## Minimum direct gaps calculated for crystals that contain silicon

Listed here are 9 crystals that contain silicon together with their minimum direct gaps, which were obtained from LDA calculations in GPAW. Prior to computing the properties, each structure was relaxed with r2SCAN. Unlike the other columns, the mean atomic mass comes from the formula alone, not from the calculations.

```
crystal,minimum direct gap (eV),mean atomic mass (u)
SiO2 (P4_12_12),5.9,20.03
LuScSi2O7 (C2/c),4.4,35.28
ScNbSi2O8 (I-4m2),3.0,26.84
Mg2SiSnO6 (Cm),2.3,29.14
HfSiGe4N8 (R3m),1.9,43.51
MgSiAsP (I2_12_12_1),1.2,39.57
Si2Ge (P3m1),1.2,42.93
Si5Ge3 (Cmm2),0.4,44.79
RuSi (P2_13),0.3,64.58
```

There is a general tendency for the mean atomic mass to be lower where the minimum direct gap is larger. One deviation concerns HfSiGe4N8 and MgSiAsP, where the minimum direct gap is larger for HfSiGe4N8 (1.9 eV, compared with 1.2 eV for MgSiAsP) but the mean atomic mass of HfSiGe4N8 (43.51 u) is higher than that of MgSiAsP (39.57 u). Splitting the table into the 4 crystals that contain oxygen and the rest gives mean values of minimum direct gap of 3.9 eV and 1.0 eV, respectively.